Calculations with PET-OMat-S in UPET gave the mean nearest-neighbour distance and formation energy of 7 crystals that contain tungsten, which are listed here.

| crystal | structure | mean nearest-neighbour distance (Å) | formation energy (eV/atom) |
|---|---|---|---|
| CrWB4 | P-6m2 | 1.897 | -0.3573 |
| WC | P3m1 | 2.004 | 0.4786 |
| AlW | Cmcm | 2.612 | 0.0565 |
| NbW7 | P-4m2 | 2.623 | 0.1085 |
| VW2 | I4/mmm | 2.692 | -0.0867 |
| Al3W | I4/mmm | 2.707 | -0.1292 |
| TiTaW | P3m1 | 2.741 | 0.2910 |

Of the crystals listed, WC has the highest formation energy (0.4786 eV/atom) and CrWB4 the lowest formation energy (-0.3573 eV/atom). Sorting by the mean nearest-neighbour distance does not bring the formation energy into any recognizable order.